**Crystals that contain calcium and their calculated band gap and effective hole mass**

The table below lists the band gap and effective hole mass of 6 crystals that contain calcium, which we calculate with PW91 in SIESTA. We use crystal structures that were relaxed beforehand with PBEsol. Unlike the other values, the mean atomic mass follows from the formula and requires no calculation. With PW91, band gaps typically come out smaller than in measurements.

\begin{tabular}{lrrr}
\hline
crystal & mean atomic mass (u) & band gap (eV) & hole mass (mₑ) \\
\hline
Ca3AsN (Pnma) & 41.83 & 0.909 & 0.3 \\
Ca4As2O (I4/mmm) & 46.59 & 1.251 & 0.3 \\
Ca4AsPO (P4/mmm) & 40.32 & 1.240 & 0.4 \\
Ca4P2O (I4/mmm) & 34.04 & 1.234 & 0.5 \\
Ca4ZnO5 (R-3m) & 30.57 & 3.465 & 1.0 \\
Ca2ZrTiO6 (P4/mmm) & 31.52 & 1.634 & 1.4 \\
\hline
\end{tabular}

Crystals with a larger effective hole mass tend to have a lower mean atomic mass, though the relation is not strict. An exception is Ca2ZrTiO6: its effective hole mass of 1.4 mₑ is larger than that of Ca4ZnO5 (1.0 mₑ), while its mean atomic mass of 31.52 u is higher than that of Ca4ZnO5 (30.57 u). For the crystals that contain arsenic, 3 in number, the mean effective hole mass is 0.3 mₑ, while the remaining crystals average 1.0 mₑ.